### Comparing maximum shift of a host atom and outward shift of the neighbours across carbon vacancies in crystals that contain carbon

The table below gives the maximum shift of a host atom and outward shift of the neighbours for 14 carbon vacancies in crystals that contain carbon. All numbers come from PBE calculations run in the unnamed code.

```
crystal     crystal structure                                               defect  max. shift of a host atom (Å)  mean outward shift of neighbours (Å)
CoCO3                    R-3c                          C vacancy, cell of 39 atoms                            0.4                                 0.342
Ge3C                     P2/m                          C vacancy, cell of 31 atoms                            1.7                                 0.248
Zr3Ta2C5                 R-3m            C vacancy (site 2 of 3), cell of 29 atoms                            0.2                                 0.120
HfTa2Nb2C5                R3m  C vacancy (next to 3 Nb and 3 Ta), cell of 29 atoms                            0.1                                 0.116
NbC                 rock salt                          C vacancy, cell of 53 atoms                            0.1                                 0.091
ZrTa3C4                P2_1/m  C vacancy (next to 3 Ta and 3 Zr), cell of 31 atoms                            0.1                                 0.073
Hf2W2C3                  R-3m   C vacancy (next to 3 Hf and 3 W), cell of 27 atoms                            0.1                                 0.035
Si4SnC5                   R3m            C vacancy (site 2 of 5), cell of 29 atoms                            0.2                                -0.014
Si4GeSnC4                  Cm            C vacancy (site 1 of 4), cell of 29 atoms                            0.2                                -0.068
TiSiC2                     Cm           C vacancy (site 6 of 10), cell of 39 atoms                            0.1                                -0.089
HfMoSi2C4                P3m1  C vacancy (next to 1 Mo and 3 Si), cell of 31 atoms                            0.5                                -0.165
La2C3                   I-43d                          C vacancy, cell of 39 atoms                            0.4                                -0.244
SrC2                   I4/mmm                          C vacancy, cell of 47 atoms                            0.3                                -0.265
Na2PtC2                 P-3m1                          C vacancy, cell of 29 atoms                            0.3                                -0.290
```

Knowing the outward shift of the neighbours of a crystal in this table does not help much to guess its maximum shift of a host atom. The outward shift of the neighbours ranges from -0.290 Å for the C vacancy in Na2PtC2 to 0.342 Å for the C vacancy in CoCO3.